### Band gap, electron affinity and surface energy: results for films with (11-20) faces

Here are the calculated band gap, electron affinity and surface energy of 20 films with (11-20) faces. Method: PBEsol, run in VASP.

```
crystal             crystal structure    film  band gap (eV)  electron affinity (eV)  surface energy (J/m²)
AgInTe2(11-20)                    R3m   6.6 Å          0.147                   4.552                  0.250
ScAlO3(11-20)                     R3c  10.1 Å          3.870                   2.801                  1.613
ZnSiN2(11-20)                     R3m   7.7 Å          1.201                   4.367                  1.263
AlBN2(11-20)                     P3m1  12.8 Å          1.922                   2.618                  0.800
Al2In3As2P3(11-20)                R3m   4.1 Å          1.831                   3.709                  0.549
Ga3AlAs4(11-20)                  P3m1   8.0 Å          1.356                   3.932                  0.626
NaSbO3(11-20)                     R-3  10.7 Å          2.058                   4.945                  1.110
MgZn2Te3(11-20)                  P3m1   6.5 Å          1.685                   3.681                  0.347
Cd2AsBr(11-20)                   P3m1   6.2 Å          0.367                   4.724                  0.405
Ga3In2As4P(11-20)                 R3m   8.2 Å          1.034                   3.995                  0.606
ScAlIn2As4(11-20)                P3m1   6.3 Å          0.924                   4.107                  0.625
Al4AsP3(11-20)                    R3m   9.8 Å          0.810                   4.774                  0.930
LiInO2(11-20)                    R-3m   9.5 Å          1.568                   3.930                  1.436
B2PN(11-20)                       R3m   5.8 Å          1.087                   4.269                  0.199
LiAgCl2(11-20)                   R-3m   3.7 Å          3.968                   3.173                  0.174
LiCrPBr(11-20)                   P3m1   7.0 Å          0.170                   4.450                  0.653
GaIn4As5(11-20)                   R3m   4.2 Å          1.500                   3.652                  0.451
MgCd3Te2S2(11-20)                 R3m   4.3 Å          2.244                   3.552                  0.259
Al2Ga2SbAs3(11-20)                R3m   4.1 Å          1.554                   3.760                  0.560
AlGaSbAs(11-20)                   R3m   8.4 Å          0.776                   4.138                  0.573
```

- The largest electron affinity is found for NaSbO3(11-20) (4.945 eV), the smallest electron affinity for AlBN2(11-20) (2.618 eV).
- A larger electron affinity tends to go with a smaller band gap.
- Not all crystals follow this. NaSbO3(11-20) has a larger electron affinity than Ga3In2As4P(11-20), 4.945 eV against 3.995 eV. Its band gap, 2.058 eV, is still larger than the 1.034 eV of Ga3In2As4P(11-20).